### Data on formation energy, Young's modulus, mean nearest-neighbour distance and density for crystals of the Cu3Au type

For 11 crystals of the Cu3Au type, the table reports formation energy, Young's modulus, mean nearest-neighbour distance and density. All entries come from PBEsol calculations run in VASP 6.6.1.

```
crystal  formation energy (eV/atom)  Young's modulus (GPa)  mean nearest-neighbour distance (Å)  density (g/cm³)
ZnAu3                       -0.1296                   63.2                               2.8434             16.8
La3Y                         0.0085                   50.6                               3.6141              6.3
NbPt3                       -0.5381                  243.9                               2.7925             18.3
Al3Ir                       -0.4818                  175.8                               2.7188              8.0
Zn3Sn                        0.1286                   23.8                               2.9100              7.5
Mn3Pt                       -0.0819                  476.9                               2.5398             12.9
YNi3                        -0.2218                  155.2                               2.6827              8.1
Au3Rh                        0.1582                   92.1                               2.8327             17.9
ZnFe3                        0.0415                  152.9                               2.5325              8.4
VRh3                        -0.3962                  443.7                               2.6555             11.3
MgAu3                       -0.4047                   82.1                               2.8811             15.1
```

Values of Young's modulus range from 23.8 GPa for Zn3Sn up to 476.9 GPa for Mn3Pt. In general, a larger mean nearest-neighbour distance goes with a lower Young's modulus in this table.

For NbPt3 (mean nearest-neighbour distance 2.7925 Å, Young's modulus 243.9 GPa) and ZnFe3 (mean nearest-neighbour distance 2.5325 Å, Young's modulus 152.9 GPa), the tendency fails: the larger mean nearest-neighbour distance belongs to NbPt3, yet its Young's modulus is higher. For YNi3 and VRh3, the mean nearest-neighbour distance hardly differs (2.6827 Å against 2.6555 Å), while the Young's modulus does (155.2 GPa against 443.7 GPa).